Degree of spin polarisation near the Fermi level and volume per atom of crystals that contain copper

Here 9 crystals that contain copper appear with their degree of spin polarisation near the Fermi level and volume per atom, each computed with PBEsol using Quantum ESPRESSO.

\begin{tabular}{lrrr}
\hline
crystal & structure & degree of spin polarisation (\%) & volume per atom (Å³) \\
\hline
Ba2CuWO6 & Fm-3m & 83 & 13.14 \\
AlCu2Mo & F-43m & 13 & 13.19 \\
CoNi6Cu & P4/mmm & 72 & 10.48 \\
CuRh & WC type & 10 & 12.69 \\
FeCuH4 & Cmmm & 65 & 6.76 \\
CrCuTeSe & P3m1 & 66 & 18.68 \\
Co2CuAg & P-6m2 & 71 & 12.38 \\
Fe2CoCu & Cmmm & 47 & 11.01 \\
MnCoCu3Pd3 & P-4m2 & 69 & 12.83 \\
\hline
\end{tabular}

The volume per atom ranges from 6.76 Å³ for FeCuH4 to 18.68 Å³ for CrCuTeSe. The table reveals no clear link between the degree of spin polarisation near the Fermi level and the volume per atom.